### Density of states near the Fermi level and defect formation energy of point defects in crystals that contain carbon: calculated values

Calculations with PBEsol in VASP 6.6.1 gave the density of states near the Fermi level and defect formation energy shown below for 12 point defects in crystals that contain carbon.

```
crystal    crystal structure                                                                         defect  DOS within 0.4 eV of the Fermi level (states/eV per atom)  defect formation energy (eV)
NbW2CN2                P-6m2                                             W-on-Nb antisite, cell of 24 atoms                                                      0.320                         2.129
Hf2CO                   R-3m                                                   Hf vacancy, cell of 27 atoms                                                      0.248                         2.606
Si2GeC                    Pm                                     Ge vacancy (site 1 of 2), cell of 31 atoms                                                      0.184                         1.382
Ti5C2N3                 R-3m                                     Ti vacancy (site 2 of 3), cell of 39 atoms                                                      0.269                         4.461
Si7C                      Cm                               C-on-Si antisite (site 3 of 7), cell of 32 atoms                                                      0.151                         2.477
TaSiC2                P6_3mc                            C vacancy (next to 1 Si and 3 Ta), cell of 31 atoms                                                      0.342                         0.916
Nb2WCN2                 Amm2                             N vacancy (next to 2 Nb and 4 W), cell of 29 atoms                                                      0.334                         3.953
Ti3NbC2                 Imm2                                                   Nb vacancy, cell of 23 atoms                                                      0.646                         4.573
Zr2AlC              P6_3/mmc                                                   Al vacancy, cell of 31 atoms                                                      0.470                         2.580
Zr4CN3                 Pm-3m                             Zr vacancy (next to 2 C and 4 N), cell of 31 atoms                                                      0.256                         5.141
Zr2Ti2CN3                R3m                                     N vacancy (next to 6 Ti), cell of 31 atoms                                                      0.333                         2.679
Ti4AlInC2              P-6m2  Ti-on-In antisite, −1.5% biaxial strain in the (0001) plane, cell of 32 atoms                                                      0.556                         1.032
```

In this table, the defect formation energy and the density of states near the Fermi level show no clear relation.

Defect energies are for neutral defects, with atoms exchanged with the pure elements.